The volume per atom, density and formation energy of crystals of space group P-62m

Calculations with HSE06 in the unnamed plane-wave code gave the volume per atom, density and formation energy of 11 crystals of space group P-62m, which are collected in the table below.

<table>
<tr><th>crystal</th><th>volume per atom (Å³)</th><th>density (g/cm³)</th><th>formation energy (eV/atom)</th></tr>
<tr><td>Ca6SeS5</td><td>24.0</td><td>2.771</td><td>-2.2155</td></tr>
<tr><td>Mg6SeS5</td><td>18.1</td><td>2.947</td><td>-1.5299</td></tr>
<tr><td>ZrTiSi</td><td>17.4</td><td>5.314</td><td>-0.8865</td></tr>
<tr><td>ZrRuSi</td><td>15.7</td><td>7.787</td><td>-1.1036</td></tr>
<tr><td>Mo6As5P</td><td>15.5</td><td>8.776</td><td>-0.3757</td></tr>
<tr><td>HfTiTe2</td><td>22.1</td><td>9.037</td><td>-0.7643</td></tr>
<tr><td>TiTaSi</td><td>15.5</td><td>9.145</td><td>-0.7189</td></tr>
<tr><td>Hf5TiTe6</td><td>22.9</td><td>10.329</td><td>-0.8105</td></tr>
<tr><td>TaMoSi</td><td>15.1</td><td>11.172</td><td>-0.6301</td></tr>
<tr><td>Ta6As5P</td><td>16.9</td><td>12.193</td><td>-0.7868</td></tr>
<tr><td>Ta6Si2Ge</td><td>16.5</td><td>13.618</td><td>-0.4208</td></tr>
</table>

Crystals with a higher formation energy tended to have a higher density as well. One exception was Mo6As5P, whose formation energy of -0.3757 eV/atom was higher than the -0.7868 eV/atom of Ta6As5P, while its density, 8.776 g/cm³, was lower than that of Ta6As5P, 12.193 g/cm³. For the 4 crystals in the table that contain tantalum, the density averaged 11.532 g/cm³. The remaining crystals averaged 6.709 g/cm³.